### Computed volume per atom, density of states near the Fermi level and density for crystals that contain zirconium

The table below lists the volume per atom, density of states near the Fermi level and density of 7 crystals that contain zirconium, as calculated with LDA in VASP. The mean atomic mass listed in the table is not a result of the calculations but follows directly from the chemical formula.

```
crystal     structure  volume per atom (Å³)  DOS within 0.2 eV of the Fermi level (states/eV per atom)  density (g/cm³)  mean atomic mass (u)
ZrMoN2          P-3m1                10.687                                                      0.306              8.4                 53.80
Zr2TeSeS2        P3m1                23.252                                                      0.575              5.4                 75.52
ZrTi4N5        I4/mmm                 9.705                                                      0.399              6.0                 35.27
ZrAs         P6_3/mmc                19.566                                                      0.303              7.1                 83.07
ScZrNi3Ru3      P-4m2                13.323                                                      0.982              9.6                 76.93
ZrTi2C3          Immm                10.710                                                      0.153              5.8                 37.17
ZrS            P4/nmm                17.019                                                      0.651              6.0                 61.64
```

- A higher mean atomic mass is, for the most part, accompanied by a larger volume per atom.
- This does not hold for ZrMoN2 and ZrTi2C3. The mean atomic mass is 53.80 u for ZrMoN2 and 37.17 u for ZrTi2C3, while the volume per atom is 10.687 Å³ and 10.710 Å³, so the volume per atom of ZrMoN2 is smaller.
- At the upper end of the range, Zr2TeSeS2 reaches a volume per atom of 23.252 Å³. At the lower end stands ZrTi4N5, with 9.705 Å³.
- Zr2TeSeS2 and ScZrNi3Ru3 have nearly the same mean atomic mass (75.52 u and 76.93 u) but clearly different values of volume per atom (23.252 Å³ and 13.323 Å³).

With LDA, calculated volumes tend to be slightly smaller than measured values. The densities are correspondingly slightly too high.